Calculated distance to the site's neighbours and change in volume per atom of point defects in crystals that contain carbon

The table lists the distance to the site's neighbours and change in volume per atom of 11 point defects in crystals that contain carbon, calculated with PET-OMat-S in UPET.

```
crystal	crystal structure	defect	mean distance to neighbours (Å)	change in volume (%)
Hf2SiC	Imm2	12.5% Sn	2.355	2.2
Zr2TaC2N	I4/mmm	Ti-doped, cell of 30 atoms	2.255	-1.3
TiSi2C3	P6_3mc	5.56% N	1.952	-0.7
TiTa7Al2C6	P3m1	16.7% N	2.212	-0.5
Hf3W3C5	Cm	16.7% Ta	2.217	-0.8
V2InC	P6_3/mmc	12.5% Cl, +1.5% biaxial strain in the (0001) plane	2.282	1.5
Nb4CN	P2_1/m	6.25% Hf	2.244	0.8
Si3SnC4	Amm2	N-doped, cell of 32 atoms	1.990	-1.0
Ta2Nb2CN3	Cm	25% Bi	2.433	5.8
MgC2	I4/mmm	B-doped, cell of 24 atoms	1.376	0.2
Hf2TiC3	P-3m1	Zr-doped, cell of 24 atoms	2.297	2.1
```

At the extremes of distance to the site's neighbours stand Ta2Nb2CN3 with 25% Bi with 2.433 Å and B-doped MgC2 with 1.376 Å. In most pairs of crystals, the one with the larger distance to the site's neighbours also has the larger change in volume per atom. Compare Ti-doped Zr2TaC2N and B-doped MgC2: the distance to the site's neighbours is 2.255 Å against 1.376 Å, so larger for Ti-doped Zr2TaC2N, but the change in volume per atom of Ti-doped Zr2TaC2N, -1.3 %, is smaller than the 0.2 % of B-doped MgC2. With distance to the site's neighbours 2.255 Å for Ti-doped Zr2TaC2N and 2.297 Å for Zr-doped Hf2TiC3, the two are close, yet their changes in volume per atom differ clearly: -1.3 % against 2.1 %.